**Calculated change in volume per atom and density of states near the Fermi level for a set of point defects in crystals that contain sulfur**

The table lists change in volume per atom and density of states near the Fermi level for 7 point defects in crystals that contain sulfur, calculated at the PBE+D3(BJ) level with GPAW.

| crystal | crystal structure | defect | change in volume (%) | DOS within 0.4 eV of the Fermi level (states/eV per atom) |
|---|---|---|---|---|
| VS2 | CdI2 type | 25% Sb | 9.664 | 0.678 |
| HfW3S8 | P-6m2 | Sb-doped, cell of 36 atoms | 2.895 | 0.199 |
| VMoSeS3 | P3m1 | Sc-doped, cell of 24 atoms | 2.342 | 0.378 |
| TaNbSe2S2 | P-6m2 | Sc-doped, cell of 24 atoms | 1.526 | 0.587 |
| Mo4Te3SeS4 | P3m1 | 25% Cl | 0.923 | 0.298 |
| TiMoS4 | P-6m2 | Nb-doped, cell of 24 atoms | 0.358 | 0.396 |
| TaWSe3S | P3m1 | As-doped, cell of 24 atoms | −0.471 | 0.413 |

Sorting by density of states near the Fermi level reveals no consistent pattern in the change in volume per atom. VS2 with 25% Sb has the highest density of states near the Fermi level (0.678 states/eV per atom), Sb-doped HfW3S8 the lowest (0.199 states/eV per atom).